### Minimum direct gap, volume per atom, effective electron mass and effective hole mass of crystals of three elements

The table below gives calculated values of the minimum direct gap, volume per atom, effective electron mass and effective hole mass for 12 crystals of three elements. All calculations used PBEsol as implemented in VASP 6.6.1.

```json
[
  {"crystal": "Ga5Sb4P", "structure": "I-4", "minimum direct gap (eV)": 0.295, "volume per atom (Å³)": 26.596, "electron mass (mₑ)": 0.020, "hole mass (mₑ)": 0.1},
  {"crystal": "Al7Sb6As", "structure": "R3m", "minimum direct gap (eV)": 0.403, "volume per atom (Å³)": 28.402, "electron mass (mₑ)": 0.122, "hole mass (mₑ)": 0.2},
  {"crystal": "Zn7Se2S5", "structure": "I-4m2", "minimum direct gap (eV)": 1.713, "volume per atom (Å³)": 20.108, "electron mass (mₑ)": 0.144, "hole mass (mₑ)": 0.3},
  {"crystal": "K2SnF4", "structure": "I4/mmm", "minimum direct gap (eV)": 2.237, "volume per atom (Å³)": 20.780, "electron mass (mₑ)": 0.934, "hole mass (mₑ)": 0.4},
  {"crystal": "MgBeSe2", "structure": "P3m1", "minimum direct gap (eV)": 2.554, "volume per atom (Å³)": 21.328, "electron mass (mₑ)": 0.205, "hole mass (mₑ)": 0.5},
  {"crystal": "MgZn5O6", "structure": "P3m1", "minimum direct gap (eV)": 0.932, "volume per atom (Å³)": 11.860, "electron mass (mₑ)": 0.178, "hole mass (mₑ)": 0.6},
  {"crystal": "K2SnAs2", "structure": "Ibam", "minimum direct gap (eV)": 1.074, "volume per atom (Å³)": 33.326, "electron mass (mₑ)": 0.157, "hole mass (mₑ)": 1.2},
  {"crystal": "BiSbO3", "structure": "R-3", "minimum direct gap (eV)": 2.283, "volume per atom (Å³)": 15.464, "electron mass (mₑ)": 0.746, "hole mass (mₑ)": 1.3},
  {"crystal": "Ca6HfO8", "structure": "Fm-3m", "minimum direct gap (eV)": 4.076, "volume per atom (Å³)": 14.226, "electron mass (mₑ)": 0.680, "hole mass (mₑ)": 1.3},
  {"crystal": "SiGeO4", "structure": "I4_1/amd", "minimum direct gap (eV)": 2.141, "volume per atom (Å³)": 9.285, "electron mass (mₑ)": 0.273, "hole mass (mₑ)": 1.5},
  {"crystal": "NaLi4F5", "structure": "I4/mmm", "minimum direct gap (eV)": 7.838, "volume per atom (Å³)": 9.117, "electron mass (mₑ)": 0.828, "hole mass (mₑ)": 2.2},
  {"crystal": "MgMn2O4", "structure": "Fddd", "minimum direct gap (eV)": 0.952, "volume per atom (Å³)": 10.726, "electron mass (mₑ)": 0.978, "hole mass (mₑ)": 3.6}
]
```

Among the crystals listed, the largest volume per atom is found for K2SnAs2, at 33.326 Å³, while NaLi4F5 has the smallest, at 9.117 Å³. A larger effective hole mass mostly goes together with a smaller volume per atom. Exceptions do occur. K2SnAs2 has a larger effective hole mass than Zn7Se2S5 (1.2 mₑ against 0.3 mₑ), yet its volume per atom is larger (33.326 Å³ against 20.108 Å³). Likewise, BiSbO3 shows a larger effective hole mass than MgZn5O6 (1.3 mₑ and 0.6 mₑ, respectively) but a volume per atom that is larger (15.464 Å³ against 11.860 Å³). Of the crystals in the table, 5 contain oxygen. Their mean volume per atom is 12.312 Å³, whereas that of the others is 22.808 Å³.